# Volume per atom and density for a set of crystals of two elements

Below are 16 crystals of two elements with their volume per atom and density. The values come from calculations with PBE, run in VASP 6.6.1.

| crystal | structure | volume per atom (Å³) | density (g/cm³) |
|---|---|---|---|
| Mg3O | P4/mmm | 17.4 | 2.1 |
| Sc3Cr | Fm-3m | 19.9 | 3.9 |
| YTi | P6/mmm | 29.0 | 3.9 |
| Y3F2 | P-3m1 | 22.5 | 4.5 |
| Y3F2 | I4/mmm | 22.4 | 4.5 |
| Ti8H | Fm-3m | 15.6 | 4.5 |
| ZnS | P4/mmm | 16.3 | 5.0 |
| Ge2Sb | F-43m | 25.4 | 5.8 |
| HgF6 | Fm-3m | 12.7 | 5.9 |
| Zn5O | F-43m | 15.0 | 6.3 |
| Sb2As3 | R-3m | 24.0 | 6.5 |
| Sn5H | P-6m2 | 24.8 | 6.6 |
| PbSb3 | Im-3m | 31.2 | 7.6 |
| NiGe | Cmmm | 13.2 | 8.2 |
| Ti2W3 | P6_3/mmc | 16.6 | 12.9 |
| MgW7 | P4/mmm | 16.4 | 16.6 |

The density is highest for MgW7 (16.6 g/cm³) and lowest for Mg3O (2.1 g/cm³). The density varies without a clear pattern as the volume per atom changes. Density equals mean atomic mass over volume per atom. If the mass is in u and the volume in Å³, the ratio times 1.6605 gives g/cm³. For ZnS, the volume per atom is 16.3 Å³ and the density is 5.0 g/cm³. For Ti2W3, they are 16.6 Å³ and 12.9 g/cm³. So the volume per atom matches closely, but the density clearly differs.

With PBE, volumes usually come out slightly too large. Densities come out slightly too low.